Calculated gap between filled and empty levels and maximum atomic spin moment for point defects in crystals that contain tin

For this table I ran the unnamed code with HSE06 on 13 point defects in crystals that contain tin and took their gap between filled and empty levels and maximum atomic spin moment from the output. The structures themselves come from an earlier relaxation with PBE.

```
crystal	crystal structure	defect	gap between filled and empty levels (eV)	max. spin moment of an atom (μB)
Si3SnO8	Immm	Si vacancy (4-fold site), cell of 35 atoms	0.000	0.446
Ge5SnN8	Pm	Ge vacancy (site 1 of 5), cell of 27 atoms	0.651	0.649
SnSiO4	P-42_1m	Si vacancy, cell of 23 atoms	0.370	0.626
TiMn2SnO6	R3	Bi-doped, cell of 40 atoms	0.318	4.210
Si2GeSnO8	Cmmm	Si vacancy, cell of 23 atoms	0.450	0.682
CdSnF6	R-3	Bi-doped, +3% biaxial strain in the (0001) plane, cell of 32 atoms	1.405	0.149
Ba2ZrSnO6	Fm-3m	N-doped, cell of 40 atoms	0.000	0.680
SiGeSn2O8	Cmm2	Bi-doped, cell of 48 atoms	0.418	0.143
Zn2GeSnO6	R3	N-doped, cell of 40 atoms	2.628	0.636
HfZn2SnO6	R3	Hf vacancy, cell of 39 atoms	0.000	0.641
SnO2	P3_121	16.7% Ga	2.573	0.463
GeSnO4	P2_1/c	Sn vacancy, cell of 35 atoms	0.727	0.734
ZnCdGeSnO6	R3	Al-doped, cell of 40 atoms	0.000	0.111
```

I can't find any clear relation between maximum atomic spin moment and gap between filled and empty levels in this table. Although the Si vacancy in SnSiO4 and N-doped Zn2GeSnO6 are about level in maximum atomic spin moment, at 0.626 μB and 0.636 μB, they are well apart in gap between filled and empty levels, at 0.370 eV and 2.628 eV.